## Crystals that contain chlorine: band gap and minimum optical phonon frequency

For 12 crystals that contain chlorine, the band gap and minimum optical phonon frequency were calculated with PBE in Quantum ESPRESSO and are given below.

```
crystal            band gap (eV)  min. optical phonon at Γ (cm⁻¹)
MgH4Cl2O2 (C2/m)           5.335                             49.9
Rb3BrCl2 (P-3m1)           4.448                             59.1
BaHCl (P4/nmm)             3.485                             74.6
AlCl3 (ReO3 type)          0.541                            -50.8
Cs2BrCl (R-3m)             4.442                             42.1
RbVCl3 (P6_3/mmc)          0.423                             16.0
KNaCl2 (R-3m)              4.963                            103.9
CsRbZrCl6 (F-43m)          3.649                             11.7
RbClO3 (R3m)               5.277                             72.1
Cs3BrCl2 (Immm)            4.464                             36.5
CdHClO (P6_3mc)            2.446                             16.5
Na5ICl4 (P4/mmm)           2.839                            -43.3
```

Across the table, minimum optical phonon frequency and band gap largely rise together. The trend does not hold for BaHCl compared with Cs3BrCl2. With a minimum optical phonon frequency of 74.6 cm⁻¹ against 36.5 cm⁻¹, BaHCl still has the smaller band gap, 3.485 eV against 4.464 eV. A further exception: RbVCl3 has the higher minimum optical phonon frequency (16.0 cm⁻¹ against -43.3 cm⁻¹ for Na5ICl4), yet its band gap is smaller (0.423 eV against 2.839 eV).

Negative entries in the phonon table denote imaginary frequencies. They indicate that the structure is not stable in this form.